### Crystals that contain aluminium: volume per atom and maximum atomic spin moment

This table reports calculated volume per atom and maximum atomic spin moment for 19 crystals that contain aluminium. The calculations were made with PBEsol in VASP 6.6.1.

| crystal | volume per atom (Å³) | max. spin moment of an atom (μB) |
|---|---|---|
| GdAlGa2O6 (R3) | 10.34 | 6.780 |
| La2AlFeO6 (R-3m) | 10.93 | 2.564 |
| AlCo2Ni (C2/m) | 10.97 | 1.220 |
| AlRuBi2O6 (P4/mmm) | 11.38 | 0.543 |
| Mn12AlGa3 (Im-3m) | 11.52 | 1.461 |
| AlNiCu3 (Cm) | 11.83 | 0.173 |
| AlCoNiRu (I-4m2) | 11.93 | 1.255 |
| TaNb2AlCo8 (R3m) | 11.97 | 0.005 |
| Al2FeIr (Heusler) | 12.49 | 0.207 |
| Al2CoNi (R3m) | 12.55 | 1.048 |
| Al2Co3Ir3 (P-6m2) | 12.63 | 1.006 |
| NbMn2Al (Heusler) | 13.02 | 1.156 |
| Al6CoPtRh4 (P4/mmm) | 13.05 | 0.218 |
| Al4CoNiPt2 (I4mm) | 13.06 | 0.542 |
| V6AlGe (Pm-3) | 13.22 | 0.147 |
| Al2Co2NiCu (P-4m2) | 13.85 | 1.550 |
| MnAl2Pt4Ir (R-3m) | 14.52 | 3.569 |
| Al7Co (P-6m2) | 15.17 | 0.410 |
| VCr2AlSe6 (R3) | 19.46 | 2.924 |

Of the crystals in the table, GdAlGa2O6 has the largest maximum atomic spin moment (6.780 μB) and TaNb2AlCo8 the smallest (0.005 μB). No clear trend links the maximum atomic spin moments in the table to the volumes per atom.